### Crystals that contain nickel compared by longitudinal speed of sound, volume per atom, density of states near the Fermi level and density

Here are 9 crystals that contain nickel, each with its longitudinal speed of sound, volume per atom, density of states near the Fermi level and density as calculated by HSE06. The calculations were run in the unnamed plane-wave code.

```
crystal             longitudinal speed of sound (km/s)  volume per atom (Å³)  DOS within 0.2 eV of the Fermi level (states/eV per atom)  density (g/cm³)
Ti2NiW (P4/mmm)                                  5.218                  14.7                                                      0.620             9.57
InNi3 (I4/mmm)                                   4.979                  12.6                                                      0.477             9.56
In2Ni (P4/mmm)                                   4.176                  19.5                                                      0.392             8.18
Al4CoNi2Cu (Pmmm)                                6.712                  11.9                                                      0.304             6.05
NbAl5Ni4 (P4/mmm)                                6.752                  12.7                                                      0.264             6.06
Al4Ni3Ag (Cmmm)                                  6.136                  12.8                                                      0.243             6.34
NiPtSi2 (Pmn2_1)                                 5.572                  13.5                                                      0.230             9.56
NiPt2Sn (P4/mmm)                                 4.526                  15.0                                                      0.205            15.66
Sr2NiCuAs2 (P-6m2)                               4.537                  22.0                                                      0.199             5.62
```

No crystal here exceeds NbAl5Ni4 in longitudinal speed of sound, which reaches 6.752 km/s, and none falls below In2Ni, at 4.176 km/s. There is a general tendency in the table for a larger volume per atom to go along with a lower longitudinal speed of sound. Compare Al4Ni3Ag and InNi3: the volume per atom is larger for Al4Ni3Ag (12.8 Å³, against 12.6 Å³), while the longitudinal speed of sound is higher (6.136 km/s, against 4.979 km/s). If we separate the 3 crystals that contain aluminium from the rest, the mean longitudinal speed of sound comes to 6.533 km/s for that group and 4.835 km/s for the others. Although InNi3 and Al4Ni3Ag share almost the same volume per atom, 12.6 Å³ and 12.8 Å³, the longitudinal speed of sound of InNi3 is 4.979 km/s and that of Al4Ni3Ag is 6.136 km/s.